## Density and volume per atom for a set of crystals that contain hafnium

Table 1 lists the density and volume per atom of 13 crystals that contain hafnium, calculated at the PBE level with the unnamed plane-wave code. Only the mean atomic mass is derived from the formula, not from the calculations.

| crystal | structure | density (g/cm³) | volume per atom (Å³) | mean atomic mass (u) |
|---|---|---|---|---|
| KHfS2 | P-6m2 | 5.3 | 22.05 | 70.43 |
| HfH | NiAs type | 12.6 | 11.86 | 89.75 |
| Hf2H | F-43m | 8.8 | 22.45 | 119.33 |
| Hf3H | Im-3m | 11.3 | 19.71 | 134.12 |
| Hf5F | P-43m | 10.3 | 24.57 | 151.91 |
| HfN | wurtzite | 10.7 | 14.89 | 96.25 |
| Y2HfF | P4/mmm | 5.9 | 26.60 | 93.83 |
| KHfAs | P4/mmm | 4.4 | 36.76 | 97.50 |
| Hf2SnSe6 | R-3 | 5.8 | 30.21 | 105.50 |
| HfTi2Si2 | P-6m2 | 4.5 | 24.12 | 66.08 |
| HfN | P-6m2 | 9.7 | 16.46 | 96.25 |
| Ba3Hf | P6_3/mmc | 5.6 | 43.73 | 147.62 |
| HfWS3 | P4mm | 6.2 | 24.72 | 91.70 |

Ba3Hf shows the largest volume per atom in the set, 43.73 Å³, and HfH the smallest, 11.86 Å³. Across the table, volume per atom and density broadly move in opposite directions.

One departure from this trend involves HfWS3 and KHfS2: although the volume per atom of HfWS3 is larger (24.72 Å³ versus 22.05 Å³), its density, 6.2 g/cm³, is higher than that of KHfS2, 5.3 g/cm³. HfWS3 is denser than KHfS2 even though its volume per atom is larger. The reason is the mean atomic mass, 91.70 u for HfWS3 against 70.43 u for KHfS2, which enters the density directly as mean mass divided by volume per atom. Similar volumes per atom do not guarantee similar densities: Hf5F and HfTi2Si2 have volumes per atom of 24.57 Å³ and 24.12 Å³ but densities of 10.3 g/cm³ and 4.5 g/cm³. Separating the 3 crystals that contain hydrogen from the rest gives mean volumes per atom of 18.01 Å³ and 26.41 Å³, respectively.